# Surface energy and mean nearest-neighbour distance of films with (010) faces that contain silicon

For 12 films with (010) faces that contain silicon, the surface energy and mean nearest-neighbour distance given here were calculated with PET-OMAD-S, using UPET.

| crystal | crystal structure | film | surface energy (J/m²) | mean nearest-neighbour distance (Å) |
|---|---|---|---|---|
| Ba3Al2Si2(010) | Immm | 5.1 Å | 0.49 | 2.813 |
| NbWSi2Ge2(010) | Cm | 4.9 Å | 2.19 | 2.563 |
| WSiGe(010) | Cmmm | 8.0 Å | 1.94 | 2.561 |
| WMoSi2Ge2(010) | Cmmm | 8.1 Å | 1.91 | 2.551 |
| ScNbSi2(010) | Pmc2_1 | 15.6 Å | 1.92 | 2.517 |
| PdPtSiGe(010) | Pmc2_1 | 18.3 Å | 1.65 | 2.440 |
| MgSiAs2(010) | Pna2_1 | 12.6 Å | 0.59 | 2.392 |
| Ag2SiSe3(010) | Cmc2_1 | 10.8 Å | 0.18 | 2.359 |
| PdPtSi(010) | Amm2 | 3.7 Å | 1.99 | 2.337 |
| MgSiP2(010) | Pna2_1 | 12.1 Å | 0.78 | 2.285 |
| Si2Ge2SnC(010) | Imm2 | 7.7 Å | 1.05 | 2.225 |
| SiGeN2O(010) | Cm | 4.5 Å | 2.08 | 1.684 |

At 2.19 J/m², the surface energy of NbWSi2Ge2(010) is the highest listed here. The lowest value, 0.18 J/m², is that of Ag2SiSe3(010). No clear connection between the mean nearest-neighbour distance and the surface energy can be seen among these crystals. Averaged over the 3 crystals that contain tungsten, the surface energy is 2.01 J/m², compared with 1.19 J/m² for the rest.